Table of density and volume per atom for crystals of space group R-3m

Below are calculated density and volume per atom for 10 crystals of space group R-3m. Method: vdW-DF-C09, program: SIESTA. No calculation is behind the mean atomic mass. It is read off the formula.

| crystal | density (g/cm³) | mean atomic mass (u) | volume per atom (Å³) |
|---|---|---|---|
| Mg3ZnGe2O8 | 4.7 | 29.4 | 10.3 |
| NaGaO2 | 4.9 | 31.2 | 10.5 |
| CaCl2 | 2.3 | 37.0 | 26.2 |
| GaS | 3.9 | 50.9 | 21.6 |
| YCl | 3.9 | 62.2 | 26.6 |
| As | 5.7 | 74.9 | 21.8 |
| LiBiBr4 | 5.4 | 89.3 | 27.4 |
| In2Se3 | 6.2 | 93.3 | 25.2 |
| Sb10Se3 | 6.3 | 111.9 | 29.5 |
| Bi | 10.0 | 209.0 | 34.8 |

The highest density belongs to Bi (10.0 g/cm³), the lowest to CaCl2 (2.3 g/cm³). On the whole, mean atomic mass goes up with density: where the density is higher, the mean atomic mass tends to be higher too. NaGaO2 and YCl go against this. NaGaO2 has the higher density of the two (4.9 g/cm³ against 3.9 g/cm³), yet its mean atomic mass is lower: 31.2 u against 62.2 u. Density is mean atomic mass over volume per atom. For YCl the atoms are heavier than for NaGaO2, but the volume per atom is larger too, 26.6 Å³ against 10.5 Å³, and by enough to make YCl the less dense of the two. The same thing happens with Mg3ZnGe2O8 and CaCl2. With 4.7 g/cm³, Mg3ZnGe2O8 has the higher density (against 2.3 g/cm³ for CaCl2), but its mean atomic mass is lower: 29.4 u against 37.0 u. Why is CaCl2 less dense than Mg3ZnGe2O8 when its atoms are heavier? They take up more room, 26.2 Å³ per atom compared with 10.3 Å³. Since density is the mean atomic mass divided by the volume per atom, that is enough to explain it.